### A survey of point defects in crystals that contain tellurium by calculated distance to the site's neighbours, change in volume per atom, maximum gap near the Fermi level and substitution energy

Calculations with PBE+D3(BJ) in VASP supply the distance to the site's neighbours, change in volume per atom, maximum gap near the Fermi level and substitution energy of the 8 point defects in crystals that contain tellurium gathered in the following table.

| crystal | crystal structure | defect | mean distance to neighbours (Å) | change in volume (%) | max. gap near the Fermi level (eV) | substitution energy (eV) |
|---|---|---|---|---|---|---|
| WMoTe2S2 | P-6m2 | Ta-doped, cell of 24 atoms | 2.4668 | 0.21 | 0.396 | -1.3 |
| WMoTe4 | P-6m2 | Nb-doped, cell of 24 atoms | 2.7511 | -0.47 | 0.444 | -0.5 |
| Bi2TeSe2 | R-3m | I-doped, cell of 35 atoms | 3.3617 | 1.08 | 0.532 | -0.2 |
| Bi4Te3S3 | R3m | Cl-doped, cell of 30 atoms | 3.1056 | 0.90 | 0.318 | -0.1 |
| Bi2Sb2Te3Se3 | R3m | Sn-doped, cell of 30 atoms | 2.9331 | -0.99 | 0.273 | 0.1 |
| Bi3SbTe6 | R3m | P-doped, cell of 30 atoms | 2.7387 | -2.17 | 0.221 | 1.2 |
| W3MoTe8 | Pmm2 | Bi-doped, cell of 24 atoms | 2.8588 | -0.40 | 0.498 | 1.4 |
| BiSbTe2S | R3m | N-doped, cell of 35 atoms | 2.7771 | -1.70 | 0.228 | 3.0 |

Where the change in volume per atom is larger, the maximum gap near the Fermi level is usually larger too. An exception appears with Cl-doped Bi4Te3S3 and Nb-doped WMoTe4. Although Cl-doped Bi4Te3S3 has the larger change in volume per atom (0.90 % against -0.47 %), its maximum gap near the Fermi level of 0.318 eV is smaller than the 0.444 eV of Nb-doped WMoTe4. On average, the maximum gap near the Fermi level is 0.241 eV for the 3 crystals that contain antimony, against 0.438 eV for the rest.

The energies listed are for neutral defects, with atoms exchanged with the pure elements.